# Formation energy, mean nearest-neighbour distance and density in crystals that contain zirconium

This table covers 16 crystals that contain zirconium. Its columns give the formation energy, mean nearest-neighbour distance and density. The numbers come from PBEsol calculations run in VASP. The mean atomic mass is not a calculated result. It follows directly from the chemical formula.

```
crystal,formation energy (eV/atom),mean atomic mass (u),mean nearest-neighbour distance (Å),density (g/cm³)
ZrHfSiGeO8 (Pm),-2.8215,42,1.90,6.52
ZrNbO4 (Pmmm),-3.0175,41,2.05,5.61
ZrHf3O8 (Amm2),-3.6169,63,2.06,9.61
Zr4Al3C6 (P6_3/mmc),-0.6593,40,2.16,5.45
BaSrZrO4 (Cmcm),-3.2106,54,2.20,5.66
ZrNb3C2N2 (P-3m1),-1.0703,53,2.21,7.94
Zr3Nb2N5 (R-3m),-1.6637,53,2.23,7.82
Ce2ZrO6 (P-3m1),-3.5202,52,2.24,6.99
Zr3Ta5C8 (R-3m),-0.8062,80,2.24,11.45
Zr3HfN4 (R-3m),-1.9763,64,2.26,9.02
ZrSeO (I-4m2),-1.6666,62,2.28,5.20
Zr2PbO3 (P-6m2),-2.2271,73,2.33,8.44
ScZrHf2N (Cmcm),-0.8229,101,2.36,9.28
EuZrCl2O2 (P4mm),-2.8203,58,2.43,5.73
ZrMoP (P-62m),-1.0858,73,2.57,7.74
ZrZn2 (cubic Laves),-0.3101,74,2.72,7.63
```

Now compare the mean nearest-neighbour distance with the mean atomic mass. Crystals with a larger mean nearest-neighbour distance mostly have a higher mean atomic mass as well. This is a tendency, not a strict rule. Take Ce2ZrO6 and ZrHf3O8 as a counterexample. Their mean nearest-neighbour distance values are 2.24 Å and 2.06 Å. Their mean atomic mass values are 52 u and 63 u. So Ce2ZrO6 has the larger mean nearest-neighbour distance, but its mean atomic mass is lower.